Below are mean nearest-neighbour distance and Poisson's ratio for 9 crystals of space group Pm-3m. All numbers come from PET-MAD-S 1.6 calculations run in UPET 0.3.1.

```
crystal      mean nearest-neighbour distance (Å)  Poisson's ratio
Na3SI                                       2.86             0.24
Ca4SO3                                      2.55             0.20
Ta3MoC4                                     2.22             0.28
Li4Mg8Ga3Ag                                 2.84             0.19
Li4BrCl3                                    2.61             0.24
Sn                                          3.06             0.27
Zr4CN3                                      2.31             0.21
TaV3C4                                      2.13             0.25
Na4HF3                                      2.31             0.20
```

Between TaV3C4 (2.13 Å) and Sn (3.06 Å) lies the whole spread of mean nearest-neighbour distance in this table. The mean nearest-neighbour distance and the Poisson's ratio do not follow each other in any clear way here.